Here we look at 10 crystals of space group Cm. Their minimum direct gaps, as listed below, are results of calculations with PBE, performed in GPAW. All structures had been relaxed beforehand, using PBEsol. The column of mean atomic masses requires no calculation of this kind, since it is determined by the formula alone.

| crystal | minimum direct gap (eV) | mean atomic mass (u) |
|---|---|---|
| Y2HfSiO7 | 4.91 | 45 |
| Al3GaO6 | 4.17 | 25 |
| MgZnSi2O6 | 3.57 | 24 |
| Y3AlGa2N6 | 1.99 | 43 |
| AlGa2AsP2 | 1.69 | 51 |
| ZnPbS2 | 1.56 | 84 |
| AlGaIn2Se6 | 1.21 | 80 |
| Al3Ga2Sb2As3 | 1.00 | 69 |
| Cd5HgTe5S | 0.40 | 119 |
| Sn2Pb8Te5Se5 | 0.26 | 146 |

When we compare minimum direct gap and mean atomic mass, we find that they tend to move in opposite directions: a larger minimum direct gap mostly goes with a lower mean atomic mass. Not every crystal fits this picture. For Y2HfSiO7 the minimum direct gap is 4.91 eV, which is larger than the 3.57 eV of MgZnSi2O6, but for MgZnSi2O6 the mean atomic mass is 24 u, and that of Y2HfSiO7, 45 u, is higher. Among these crystals, the minimum direct gap is largest for Y2HfSiO7 and smallest for Sn2Pb8Te5Se5, with values of 4.91 eV and 0.26 eV respectively.

Not every crystal in this list is known to be makeable. Calculations of this kind cannot decide that, and some of these crystals exist only on paper.